Computed defect formation energy and outward shift of the neighbours of point defects in crystals that contain arsenic

The values in the table were obtained from SevenNet-l3i5 calculations in SevenNet and cover the defect formation energy and outward shift of the neighbours of 15 point defects in crystals that contain arsenic.

```
crystal      crystal structure                                                               defect  defect formation energy (eV)  mean outward shift of neighbours (Å)
Ga3B4As7                   R3m                     Ga-on-B antisite (site 3 of 4), cell of 42 atoms                         -0.48                                 0.274
Al2SbAs                  P-4m2                                  Al-on-As antisite, cell of 32 atoms                          2.15                                 0.083
CuAsH2O4                Pna2_1                            H vacancy (site 2 of 2), cell of 31 atoms                          0.50                                 0.082
AlGa2As2P                   Pm           As-on-P antisite (next to 3 Al and 1 Ga), cell of 24 atoms                          0.26                                 0.069
Ga3AsP2                   P3m1                     As-on-P antisite (site 2 of 2), cell of 24 atoms                          0.12                                 0.068
Ta2Nb4AsP5                  Cm                    Nb-on-Ta antisite (site 2 of 2), cell of 36 atoms                         -0.14                                 0.012
Sc2Ta2GaAs                F222                                  Ga-on-As antisite, cell of 36 atoms                          1.24                                 0.008
RbZn4As3                P4/mmm                                         Rb vacancy, cell of 31 atoms                          1.66                                 0.000
MgSiAs2                  I-42d                                  Si-on-As antisite, cell of 32 atoms                          1.49                                -0.036
Al5InSb3As3               P3m1                    Al-on-Sb antisite (site 3 of 3), cell of 36 atoms                          1.72                                -0.037
Mg6BiSbAs2                Fmm2                          Mg vacancy (10-fold site), cell of 29 atoms                          0.53                                -0.058
In5AsP4                    R3m                           In vacancy (site 5 of 5), cell of 29 atoms                          2.76                                -0.210
AlInAs2                     Cm                           As vacancy (site 1 of 6), cell of 23 atoms                          3.14                                -0.272
Al3Ga5As8                 P3m1                           Ga vacancy (site 3 of 5), cell of 47 atoms                          2.29                                -0.276
In2AsP                     R3m  P vacancy, +3% biaxial strain in the (0001) plane, cell of 27 atoms                          1.99                                -0.339
```

- A larger outward shift of the neighbours tended to go with a lower defect formation energy in this set.
- The Al-on-As antisite in Al2SbAs did not follow this tendency. Its outward shift of the neighbours was larger than that of the Mg vacancy in Mg6BiSbAs2 (0.083 Å against -0.058 Å), yet its defect formation energy was higher, at 2.15 eV against 0.53 eV.
- The largest outward shift of the neighbours in the table was found for the Ga-on-B antisite in Ga3B4As7 (0.274 Å), the smallest outward shift of the neighbours for the P vacancy in In2AsP (-0.339 Å).